For 9 crystals that contain oxygen, the elastic constant C44 and minimum optical phonon frequency were calculated with PET-OMat-S in UPET. The results follow.

```
crystal	structure	C44 (GPa)	min. optical phonon at Γ (cm⁻¹)
MgSiO3	R3c	125.5	260
Al2CO	R-3m	102.0	144
ScAl2BiO6	R3	80.1	133
Zr2HfSiO8	I-42m	18.8	121
Hf2VO6	P-3m1	175.0	88
HfFe2PbO6	R3	42.7	77
HfO2	P4_2/nmc	12.8	54
Ba2MgHgO4	P4/mmm	8.4	-25
Li3PdOs3O8	R-3m	14.2	-137
```

A higher elastic constant C44 generally goes with a higher minimum optical phonon frequency. The trend does not hold for Hf2VO6 against Al2CO. Although Hf2VO6 has a higher elastic constant C44, 175.0 GPa compared with 102.0 GPa, its minimum optical phonon frequency of 88 cm⁻¹ is lower than the 144 cm⁻¹ of Al2CO. Of all entries, MgSiO3 has the highest minimum optical phonon frequency, at 260 cm⁻¹. Li3PdOs3O8 has the lowest, at −137 cm⁻¹. In the table below, a negative frequency stands for an imaginary one. Any such mode shows that the structure, as given, is not stable.